The mean nearest-neighbour distance, Fermi velocity and density of crystals that contain tantalum

Here we summarize rev-vdW-DF2 calculations in Quantum ESPRESSO 7.5 of the mean nearest-neighbour distance, Fermi velocity and density for 7 crystals that contain tantalum.

```
crystal  structure  mean nearest-neighbour distance (Å)  mean Fermi velocity (×10⁵ m/s)  density (g/cm³)
TaAs      P6_3/mmc                                2.544                            4.70             9.80
TaGe          R-3m                                2.707                            4.96            10.89
TaSe2         R-3m                                2.603                            4.98             8.41
TaS2     CdI2 type                                2.475                            5.25             7.09
TaNbMo2     P4/mmm                                2.782                            6.90            11.66
TaC      rock salt                                2.231                            9.46            14.43
TaN      rock salt                                2.200                           10.11            15.19
```

If you sort the crystals by density, the Fermi velocity mostly increases along with it, though a few crystals break the pattern. Compare TaAs and TaS2. The density is higher for TaAs (9.80 g/cm³ against 7.09 g/cm³), but the Fermi velocity of TaAs is lower (4.70 ×10⁵ m/s against 5.25 ×10⁵ m/s), contrary to the trend. The Fermi velocity is highest for TaN, with 10.11 ×10⁵ m/s, and lowest for TaAs, with 4.70 ×10⁵ m/s.